Crystals of four elements: density, effective electron mass and minimum direct gap

Here we look at 19 crystals of four elements. For each one, LAK calculations in VASP 6.6.1 gave the density, effective electron mass and minimum direct gap shown in the table.

| crystal | density (g/cm³) | electron mass (mₑ) | minimum direct gap (eV) |
|---|---|---|---|
| CaH12Br2O6 (P321) | 2.31 | 0.410 | 4.463 |
| Cs4SnPb3Br12 (Im-3m) | 4.39 | 0.236 | 1.949 |
| LiTaCu2Se4 (P-42m) | 5.07 | 0.982 | 2.119 |
| Al2GaInO6 (R3) | 5.57 | 0.317 | 4.265 |
| BaSrHf2O6 (P4/mmm) | 7.81 | 0.504 | 4.482 |
| Zn3CdSeS3 (Amm2) | 4.44 | 0.190 | 1.856 |
| KYTi2O6 (Amm2) | 4.43 | 1.061 | 3.122 |
| InAgSeS (I2_12_12_1) | 4.99 | 0.135 | 0.947 |
| LuYAl2O6 (R32) | 6.76 | 1.173 | 6.039 |
| AlAgSeS (I2_12_12_1) | 4.28 | 0.231 | 2.477 |
| Ba3Ti2SnO9 (Cmmm) | 6.28 | 2.266 | 2.759 |
| Zr2HfPb3O9 (P3m1) | 8.33 | 0.375 | 3.652 |
| Cd4SiSnO8 (P2/m) | 7.01 | 0.201 | 1.334 |
| K2GeSnCl6 (Pm) | 2.69 | 2.167 | 3.501 |
| Ba2MgTeO6 (Fm-3m) | 6.32 | 0.365 | 2.968 |
| BaHf2PbO6 (P4/mmm) | 9.12 | 0.694 | 4.319 |
| AlInCdO4 (R3m) | 5.99 | 0.271 | 1.744 |
| CuSiAsS (R3m) | 4.15 | 0.278 | 0.672 |
| LuScIn2N4 (Cm) | 8.15 | 0.184 | 1.906 |

Where the minimum direct gap is larger, the effective electron mass is usually larger too. One pair that goes against it is CaH12Br2O6 (minimum direct gap 4.463 eV, effective electron mass 0.410 mₑ) and Ba3Ti2SnO9 (minimum direct gap 2.759 eV, effective electron mass 2.266 mₑ). CaH12Br2O6 has the larger minimum direct gap, yet its effective electron mass is smaller. The 4 crystals that contain tin have a mean effective electron mass of 1.218 mₑ, the others one of 0.478 mₑ. Among these crystals, InAgSeS has the smallest effective electron mass (0.135 mₑ) and Ba3Ti2SnO9 the largest (2.266 mₑ).